### Calculated mean nearest-neighbour distance, band gap and formation energy for crystals of space group Cm

This table collects calculated mean nearest-neighbour distance, band gap and formation energy for 11 crystals of space group Cm. The calculations used r2SCAN+rVV10 and were carried out in VASP 6.6.1. The mean atomic mass is computed from the formula and is not an output of the calculations.

| crystal | mean nearest-neighbour distance (Å) | band gap (eV) | mean atomic mass (u) | formation energy (eV/atom) |
|---|---|---|---|---|
| NbMoTe4 | 2.740 | 0.0 | 116.5 | −0.4095 |
| Bi3SbTe3SeS2 | 2.872 | 0.4 | 127.5 | −0.3110 |
| MgPbSe2 | 2.658 | 0.9 | 97.4 | −0.8549 |
| Al3B4N7 | 1.521 | 3.4 | 15.9 | −1.0973 |
| MoTeSe | 2.599 | 0.8 | 100.8 | −0.5055 |
| Mg4Te3S | 2.620 | 2.4 | 64.0 | −1.1542 |
| GeBiSbTe4 | 2.978 | 0.4 | 130.5 | −0.1341 |
| InGeSbTe4 | 2.919 | 0.0 | 117.1 | −0.1902 |
| ScGeSbTe4 | 2.881 | 0.0 | 107.1 | −0.5438 |
| Sn8TeSe7 | 2.768 | 0.8 | 101.9 | −0.4406 |
| Sc6Sn3Te11Se | 2.912 | 0.5 | 100.4 | −1.0796 |

- GeBiSbTe4 shows the largest mean nearest-neighbour distance in the table (2.978 Å). The smallest mean nearest-neighbour distance belongs to Al3B4N7 (1.521 Å).
- In general, a higher mean atomic mass goes with a larger mean nearest-neighbour distance in this table.
- Compare NbMoTe4 and Sc6Sn3Te11Se: the mean atomic mass is 116.5 u for NbMoTe4 and 100.4 u for Sc6Sn3Te11Se, so NbMoTe4 has the higher mean atomic mass. Its mean nearest-neighbour distance is nevertheless smaller, at 2.740 Å against 2.912 Å.